This table holds calculated volume per atom and density for 12 crystals that contain lead. The calculations used PBE and were run in VASP. Unlike the other columns, the mean atomic mass follows directly from the formula.

```
crystal        structure  volume per atom (Å³)  density (g/cm³)  mean atomic mass (u)
ZrPbTe3             P4mm                39.183             5.77                 136.2
Hg3Pb5Se4S4          R3m                34.339             6.29                 130.1
Si6SnPb9            P3m1                33.013             6.77                 134.5
Pb2TeSe             Imma                32.587             7.91                 155.2
Si3Sn2Pb3             Pm                32.385             6.05                 117.9
TlPb2             P6/mmm                32.030            10.69                 206.3
CaPb2Cl6          I4/mmm                30.529             4.03                  74.1
SiGe6Pb             Amm2                25.579             5.45                  83.9
Si2Ge3Pb          Pmn2_1                25.210             5.28                  80.2
Ga2Pb        cubic Laves                23.531             8.15                 115.5
HfCd2PbO6           I4/m                13.683             8.57                  70.7
SiPb3O8             Cmmm                12.848             8.38                  64.8
```

For ZrPbTe3 the volume per atom is 39.183 Å³, the largest value here. For SiPb3O8 it is 12.848 Å³, the smallest value. The volume per atom and the mean atomic mass tend to increase together in this table. Compare Hg3Pb5Se4S4 with TlPb2. The volume per atom is 34.339 Å³ for Hg3Pb5Se4S4 and 32.030 Å³ for TlPb2. The mean atomic mass is 130.1 u for Hg3Pb5Se4S4 and 206.3 u for TlPb2, so Hg3Pb5Se4S4 has the lower mean atomic mass despite its larger volume per atom. CaPb2Cl6 and Ga2Pb also break the trend. The volume per atom is larger for CaPb2Cl6: 30.529 Å³ against 23.531 Å³. The mean atomic mass of CaPb2Cl6 is nevertheless lower than that of Ga2Pb, at 74.1 u against 115.5 u. Compare Si3Sn2Pb3 (volume per atom 32.385 Å³, mean atomic mass 117.9 u) with TlPb2 (volume per atom 32.030 Å³, mean atomic mass 206.3 u). The volumes per atom are close, the mean atomic masses clearly differ.